## Crystals of space group R3m: calculated band gaps

The following table reports calculated band gaps for 7 crystals of space group R3m, obtained with HSEsol+SOC in the unnamed code. The geometries underlying these results were relaxed with r2SCAN in a preceding step. The mean atomic mass is included for reference and is fixed by the formula, independent of the calculations.

<table>
<tr><th>crystal</th><th>mean atomic mass (u)</th><th>band gap (eV)</th></tr>
<tr><td>BSbN2</td><td>40.15</td><td>0.000</td></tr>
<tr><td>Hg5Te2Se3</td><td>149.51</td><td>0.000</td></tr>
<tr><td>Cd5Te2Se3</td><td>105.42</td><td>0.564</td></tr>
<tr><td>Al5Sb4As</td><td>69.69</td><td>0.804</td></tr>
<tr><td>Zn5Te2Se3</td><td>81.90</td><td>1.106</td></tr>
<tr><td>ScBN2</td><td>20.95</td><td>3.579</td></tr>
<tr><td>AlBN2</td><td>16.45</td><td>4.367</td></tr>
</table>

Along the series Zn5Te2Se3 1.106 eV, Cd5Te2Se3 0.564 eV, Hg5Te2Se3 0.000 eV, in which a single element is replaced by the next member down its group, the band gap decreases at every step. A larger band gap is, for most of the crystals, accompanied by a lower mean atomic mass. For Zn5Te2Se3 and BSbN2 the trend is reversed: Zn5Te2Se3 has the larger band gap of the two (1.106 eV against 0.000 eV), while its mean atomic mass is higher (81.90 u against 40.15 u).